## Table of minimum direct gaps for crystals of three elements

Calculated minimum direct gaps are given for 14 crystals of three elements. The calculations used LAK and were run in VASP 6.6.1. Structures were taken from a prior relaxation with r2SCAN. The mean atomic mass is not a calculated quantity. It follows directly from the chemical formula.

| crystal | mean atomic mass (u) | minimum direct gap (eV) |
|---|---|---|
| PbSeS (P4/mbm) | 106.08 | 1.048 |
| LiAlO2 (P3m1) | 16.48 | 3.029 |
| K2SnF6 (P-3m1) | 34.54 | 6.428 |
| HfNiSn (half-Heusler) | 118.63 | 1.582 |
| Sr3Cd2O5 (Immm) | 56.77 | 0.887 |
| ZrTiSe4 (P-4m2) | 75.83 | 0.473 |
| Al4AsN3 (Cm) | 28.11 | 0.291 |
| TaVO5 (P2_1/m) | 44.56 | 2.101 |
| PtSnSe (P2_13) | 130.92 | 1.049 |
| Y3InN4 (R-3m) | 54.70 | 2.030 |
| SrCd2Sb2 (P-3m1) | 111.19 | 0.510 |
| W3MoO12 (P4/mmm) | 52.47 | 0.660 |
| NaNbO3 (P4/mbm) | 32.78 | 2.581 |
| TlPbBr3 (R-3c) | 130.26 | 2.938 |

In these data the minimum direct gap is not a useful indicator of the mean atomic mass.